## Densities of states near the Fermi level of crystals of space group Cmmm from calculation

Below are 8 crystals of space group Cmmm. Their densities of states near the Fermi level come from PBEsol calculations carried out in VASP 6.6.1. All structures were taken after a relaxation with PBE. The formula alone fixes the mean atomic mass, so this column is not a calculated result.

```
crystal,mean atomic mass (u),DOS within 0.2 eV of the Fermi level (states/eV per atom)
Ta3Nb,159,1.439
TaTeO,108,0.641
NbTeO,79,0.729
TaSO,76,0.510
TiTaSi2,71,0.559
VTeO,65,0.763
CaLiCu4,50,0.399
TiAl2,34,0.451
```

- Of all entries, Ta3Nb has the highest density of states near the Fermi level (1.439 states/eV per atom) and CaLiCu4 has the lowest (0.399 states/eV per atom).
- Crystals with a higher mean atomic mass mostly have a higher density of states near the Fermi level as well.
- The tendency does not hold for TaTeO and VTeO. Although TaTeO has the higher mean atomic mass, 108 u compared with 65 u, its density of states near the Fermi level of 0.641 states/eV per atom is lower than the 0.763 states/eV per atom of VTeO.